Volume per atom and density of states near the Fermi level of crystals of space group P6_3/mmc

Using Quantum ESPRESSO with PBE, we obtained the volume per atom and density of states near the Fermi level of 12 crystals of space group P6_3/mmc, listed in the table below. The mean atomic mass is not a result of the calculations. It follows directly from the formula.

```
crystal  volume per atom (Å³)  DOS within 0.2 eV of the Fermi level (states/eV per atom)  mean atomic mass (u)
MoN                      10.1                                                       0.39                  55.0
InCu2                    15.4                                                       0.19                  80.6
GaCu3                    12.6                                                       0.30                  65.1
La2Sn                    32.3                                                       1.73                 132.2
Li2Sn                    18.8                                                       0.30                  44.2
WMoN2                    10.2                                                       0.36                  77.0
TaSi                     20.9                                                       0.83                 104.5
In                       27.5                                                       0.49                 114.8
Al3Ir                    15.6                                                       0.24                  68.3
La2Pb                    33.4                                                       1.79                 161.7
InAg2                    19.7                                                       0.26                 110.2
Pd                       15.4                                                       2.32                 106.4
```

No crystal in the table exceeds the volume per atom of La2Pb, and none falls below that of MoN. As the mean atomic mass grows, the volume per atom tends to grow with it, though not in every case. WMoN2 and Li2Sn go against this tendency. WMoN2 has the higher mean atomic mass (77.0 u against 44.2 u), yet its volume per atom, 10.2 Å³, is smaller than that of Li2Sn, 18.8 Å³.

Densities from PBE are usually slightly too low, as the volumes it gives are slightly larger than measured.